**Crystals that contain scandium: calculated minimum optical phonon frequency, formation energy and mean nearest-neighbour distance**

Listed below are the minimum optical phonon frequency, formation energy and mean nearest-neighbour distance of 13 crystals that contain scandium. All values were calculated at the PBE level, with VASP used throughout.

```
crystal      structure  min. optical phonon at Γ (cm⁻¹)  formation energy (eV/atom)  mean nearest-neighbour distance (Å)
Sc2BN3           P-3m1                           -519.8                      -0.726                                2.088
YScBN3            P3m1                           -516.6                      -0.534                                2.150
ScZn3B           Pm-3m                           -137.6                       0.215                                2.287
La2ScAlO6       P4/mmm                           -113.2                      -3.309                                2.089
Sc2SO2          I4/mmm                            -91.0                      -2.877                                2.272
Sc2AlN3           Immm                             42.2                      -1.580                                2.141
ScInS3        P6_3/mmc                             42.3                      -1.090                                2.558
ScCuSO            Pmm2                             86.8                      -1.665                                2.118
LuScAl2O6        P-3m1                            102.7                      -3.296                                1.934
ScAl3O6          P-3m1                            137.4                      -3.074                                1.909
ScCu2           I4/mmm                            150.0                      -0.256                                2.695
ScAl2      cubic Laves                            158.4                      -0.489                                2.837
ScAl2GaN4           Cm                            172.7                      -1.159                                1.934
```

No systematic dependence of the minimum optical phonon frequency on the formation energy can be discerned from these data. The extremes of the minimum optical phonon frequency are given by ScAl2GaN4 with 172.7 cm⁻¹ at the upper end and by Sc2BN3 with -519.8 cm⁻¹ at the lower end.

Any negative frequency in the table is to be read as an imaginary frequency. It is taken to show that the structure, in this form, is not stable. The possibility of making all of these crystals is not shown by these calculations, and some of the crystals exist only on paper.